The band gap, formation energy and volume per atom shown below were computed for 16 crystals that contain nitrogen using PBE+D3(BJ) in VASP 6.6.1.

| crystal | structure | band gap (eV) | formation energy (eV/atom) | volume per atom (Å³) |
|---|---|---|---|---|
| HfIN | R-3m | 0.93 | -1.646 | 20.2 |
| Ti3SnN4Cl4 | Cmm2 | 1.25 | -1.236 | 17.3 |
| Al3B5N8 | Imm2 | 1.65 | -0.756 | 10.4 |
| LiH2N | P-42_1m | 3.96 | -0.563 | 7.0 |
| LiH2N | Pccn | 3.27 | -0.559 | 7.1 |
| Ta2PdBr3N3 | Cm | 0.57 | -0.524 | 18.3 |
| Al2GaBN4 | Amm2 | 1.83 | -0.497 | 13.2 |
| Ga2B2SbN3 | Pmm2 | 0.00 | -0.184 | 12.2 |
| Al2B4SbN5 | P3m1 | 0.00 | -0.155 | 9.9 |
| InB3SbN3 | Pmm2 | 0.00 | -0.117 | 19.5 |
| Cs2Zn3SN2 | P6/mmm | 0.40 | -0.107 | 29.1 |
| Ga4PN3 | Imm2 | 0.30 | -0.059 | 13.6 |
| B3SbN4 | Pmm2 | 0.00 | -0.042 | 13.1 |
| B4SbN3 | Pmm2 | 0.00 | 0.125 | 13.5 |
| Ga6PN5 | P-6m2 | 0.23 | 0.224 | 16.9 |
| GaN | WC type | 0.00 | 0.345 | 10.1 |

Crystals with a higher formation energy tend to have a smaller band gap. Among the departures from this tendency is LiH2N (Pccn). Its formation energy of -0.559 eV/atom exceeds the -1.646 eV/atom of HfIN, whereas its band gap (3.27 eV) is larger than the 0.93 eV found for HfIN. A second exception concerns Ga4PN3 and Ga2B2SbN3. Although Ga4PN3 has the higher formation energy (-0.059 eV/atom against -0.184 eV/atom), its band gap is larger than that of Ga2B2SbN3 (0.30 eV against 0.00 eV). If we separate the 5 crystals that contain antimony from the rest, their mean band gap is 0.00 eV, against 1.31 eV for the others. Calculations of this kind do not show whether all of these crystals can be made, and some of them exist only on paper.